Below are 15 films that contain aluminium with their surface energy and mean nearest-neighbour distance. I computed every value in VASP at the PBE level.

```
crystal,crystal structure,film,surface energy (J/m²),mean nearest-neighbour distance (Å)
Ba2AlSb(010),Amm2,10.5 Å,0.60,3.16
Al2SbAs(100),P-4m2,6.4 Å,0.63,2.56
LaAlNiSb(100),Pmn2_1,6.3 Å,0.85,2.66
Al4GaSb4As(010),Cm,6.5 Å,0.57,2.60
Al4SiO8(001),C2/m,14.8 Å,1.65,1.78
Al2NiPt(110),Pmmm,8.5 Å,1.23,2.51
Al2NiCu2Ag(110),P4mm,6.4 Å,1.11,2.52
AlCuPt(010),Ima2,9.8 Å,1.31,2.43
Al2Pd3(110),I4/mmm,6.5 Å,1.29,2.54
Al2Ga3Sb2As3(100),I-4m2,6.3 Å,0.56,2.53
MgAl(11-20),R-3m,9.2 Å,0.70,2.88
AlCo(110),CsCl type,18.1 Å,2.12,2.44
AlN(110),zinc blende,9.3 Å,2.23,1.86
ScAlN2(11-20),P3m1,8.3 Å,1.38,1.91
Al2O3(10-11),R-3c,6.0 Å,1.11,1.82
```

I find the highest surface energy for AlN(110) (2.23 J/m²) and the lowest surface energy for Al2Ga3Sb2As3(100) (0.56 J/m²). The surface energy and the mean nearest-neighbour distance tend to run against each other: where the surface energy is higher, the mean nearest-neighbour distance is mostly smaller. This does not hold for LaAlNiSb(100) and Al2Ga3Sb2As3(100): LaAlNiSb(100) has the higher surface energy of the two, 0.85 J/m² against 0.56 J/m², and still the larger mean nearest-neighbour distance, 2.66 Å against 2.53 Å. Of the crystals in the table, 5 contain antimony. Their mean surface energy is 0.64 J/m², while the others average 1.41 J/m².